Calculations with PBE, performed in VASP, provide the electron affinity, ionisation energy and minimum direct gap of 10 films that contain germanium, which are shown in the table. Structural relaxation was done separately, with LDA, before the properties were calculated.

```
crystal            crystal structure             film  electron affinity (eV)  ionisation energy (eV)  minimum direct gap (eV)
GeO2(0001)                    P3_121            9.4 Å                     5.1                     8.1                     2.99
SiGe2Sn(11-20)                  P3m1  4.1 Å, H-capped                     2.8                     5.4                     2.87
MgGeO3(11-20)                    R-3            9.8 Å                     4.1                     6.9                     2.79
Zn2GeS4(101)                   I-42m           14.0 Å                     3.6                     6.2                     2.57
Cs2GeCl6(111)                  Fm-3m           11.4 Å                     4.2                     6.5                     2.33
Si2Ge3Sn(11-20)                 P3m1  8.0 Å, H-capped                     3.3                     4.5                     1.16
Ge2SiN4(010)                  P2_1/m            7.5 Å                     4.8                     5.8                     1.02
SiGe2C(11-20)                    R3m            3.5 Å                     4.1                     4.8                     0.97
Ge2SnTe2Se(11-20)               P3m1            8.3 Å                     4.0                     4.6                     0.67
BaZrGe2(100)                  Pmn2_1            3.9 Å                     2.5                     2.7                     0.18
```

Crystals with a larger minimum direct gap tend to have a higher ionisation energy as well, although the relation is not strict. A case that does not fit is that of SiGe2Sn(11-20) and Cs2GeCl6(111). The minimum direct gap is 2.87 eV for SiGe2Sn(11-20) and 2.33 eV for Cs2GeCl6(111), and the ionisation energy is 5.4 eV and 6.5 eV, so the crystal with the larger minimum direct gap here has the lower ionisation energy.